Listed are 11 point defects in crystals that contain calcium with their maximum gap near the Fermi level and maximum atomic spin moment, as calculated in CP2K 2026.2 with PBEsol. Relaxation of the structures had been done with r2SCAN, ahead of the calculations listed here.

| crystal | crystal structure | defect | max. gap near the Fermi level (eV) | max. spin moment of an atom (μB) |
|---|---|---|---|---|
| CaGe2O5 | Pbam | B-doped, cell of 32 atoms | 1.199 | 0.481 |
| CaSeO4 | I4_1/a | Se vacancy, cell of 23 atoms | 1.234 | 0.577 |
| Ca3LiMgB3N6 | R-3m | C-doped, cell of 28 atoms | 1.363 | 0.606 |
| SrCaOsH6 | F-43m | Re-doped, cell of 36 atoms | 1.879 | 1.032 |
| CaV2O6 | C2/m | Sn-doped, cell of 27 atoms | 2.228 | 0.894 |
| CaCdC2O6 | R-3 | Ag-doped, cell of 40 atoms | 2.825 | 0.352 |
| CaSnO3 | R-3 | Ga-doped, cell of 40 atoms | 3.055 | 0.129 |
| CaWO4 | I4_1/a | 25% Bi | 3.515 | 0.504 |
| SrCa3F8 | Pm-3m | 12.5% O | 4.779 | 0.932 |
| CaCO3 | R-3c | Ca vacancy, cell of 39 atoms | 5.016 | 0.175 |
| CaF2 | fluorite | Bi-doped, cell of 24 atoms | 5.336 | 0.998 |

Of the crystals listed, Re-doped SrCaOsH6 had the largest maximum atomic spin moment, 1.032 μB, and Ga-doped CaSnO3 the smallest maximum atomic spin moment, 0.129 μB. In this set, maximum gap near the Fermi level and maximum atomic spin moment appeared unrelated.